**Computed change in volume per atom, distance to the site's neighbours and substitution energy, point defects in crystals that contain gallium**

For 7 point defects in crystals that contain gallium, the table gives the change in volume per atom, distance to the site's neighbours and substitution energy as calculated with PET-OMAD-S+D3(BJ) in UPET 0.3.1.

```
crystal     crystal structure                      defect  change in volume (%)  mean distance to neighbours (Å)  substitution energy (eV)
GaIn2As3                I-4m2   P-doped, cell of 30 atoms                  -0.8                            2.453                     -0.09
AlGa3O6                    Cm  Si-doped, cell of 30 atoms                  -0.6                            1.662                     -1.46
Al5GaSb6                 P3m1  Zn-doped, cell of 36 atoms                  -0.3                            2.586                      0.55
AlGa2As2P                Imm2  Se-doped, cell of 30 atoms                   0.2                            2.513                     -0.43
GaAgTe2                 I-42d  Ge-doped, cell of 32 atoms                   0.6                            2.658                      1.17
MgGa2SnAs4              I-42m  Cd-doped, cell of 40 atoms                   0.9                            2.591                      0.81
Y2AlGaN4                 P2/m  Pb-doped, cell of 32 atoms                   2.9                            2.289                      2.97
```

At the top of the range for change in volume per atom stands Pb-doped Y2AlGaN4 with 2.9 %. At the bottom stands P-doped GaIn2As3 with -0.8 %. Most crystals that have a larger change in volume per atom also show a higher substitution energy. The tendency does not hold for Si-doped AlGa3O6 and P-doped GaIn2As3. With -0.6 % against -0.8 %, Si-doped AlGa3O6 has the larger change in volume per atom, yet its substitution energy (-1.46 eV) is lower than that of P-doped GaIn2As3 (-0.09 eV). The defects are neutral, and their energies refer to atoms exchanged with the pure elements.